## Crystals of space group I4/mmm and their calculated elastic constant C13, basal-plane product of resistivity and mean free path and volume per atom

Calculations with PBEsol in the unnamed code supply the elastic constant C13, basal-plane product of resistivity and mean free path and volume per atom of the 6 crystals of space group I4/mmm shown below.

```
crystal   C13 (GPa)  basal-plane product of resistivity and mean free path (×10⁻¹⁶ Ω m²)  volume per atom (Å³)
ZrAu2           129                                                                27.00                  18.3
Ti2MoCN2        127                                                                 5.53                   9.6
Ti2VC3          127                                                                11.82                   9.5
TiTaGe           86                                                                12.88                  16.7
Pd3Mo           191                                                                 7.73                  14.5
TaMo2           165                                                                 8.28                  16.0
```

At the upper end of the range in volume per atom stands ZrAu2, with 18.3 Å³. At the lower end stands Ti2VC3, with 9.5 Å³. Taken as a whole, the table shows a larger basal-plane product of resistivity and mean free path for crystals whose volume per atom is larger. An exception is found in Pd3Mo and Ti2VC3. The volume per atom of Pd3Mo is larger (14.5 Å³ against 9.5 Å³), but its basal-plane product of resistivity and mean free path, at 7.73 ×10⁻¹⁶ Ω m², is smaller than that of Ti2VC3, at 11.82 ×10⁻¹⁶ Ω m². Of the crystals listed, 3 contain titanium. Their mean volume per atom is 11.9 Å³, compared with 16.3 Å³ for the others.